**Crystals of the NiAs type: Fermi velocity and lattice parameter a from calculations**

Let's start with the table. It holds the Fermi velocity and lattice parameter a of 12 crystals of the NiAs type, all computed with r2SCAN+rVV10 in VASP 6.6.1.

| crystal | mean Fermi velocity (×10⁵ m/s) | a (Å) |
|---|---|---|
| BAs | 11.863 | 3.2289 |
| NiSb | 6.712 | 3.9171 |
| RhPb | 7.818 | 4.0402 |
| TaP | 3.958 | 3.2875 |
| PtPb | 8.411 | 4.3050 |
| NbN | 4.220 | 2.9419 |
| TcN | 5.768 | 2.7864 |
| HgTe | 6.654 | 4.2251 |
| ScS | 4.400 | 3.6069 |
| NiBi | 6.330 | 4.1042 |
| ScTe | 3.076 | 4.1222 |
| ScSe | 3.402 | 3.7929 |

Sorting by lattice parameter a tells you little about the Fermi velocity. The two don't follow each other in any obvious way in this set. In the series ScS 3.6069 Å, ScSe 3.7929 Å, ScTe 4.1222 Å we swap one element for the next one down its group, and each swap raises the lattice parameter a. Take BAs and TaP, with lattice parameter a values of 3.2289 Å and 3.2875 Å. Those are nearly the same, but the Fermi velocity comes out as 11.863 ×10⁵ m/s for BAs and 3.958 ×10⁵ m/s for TaP.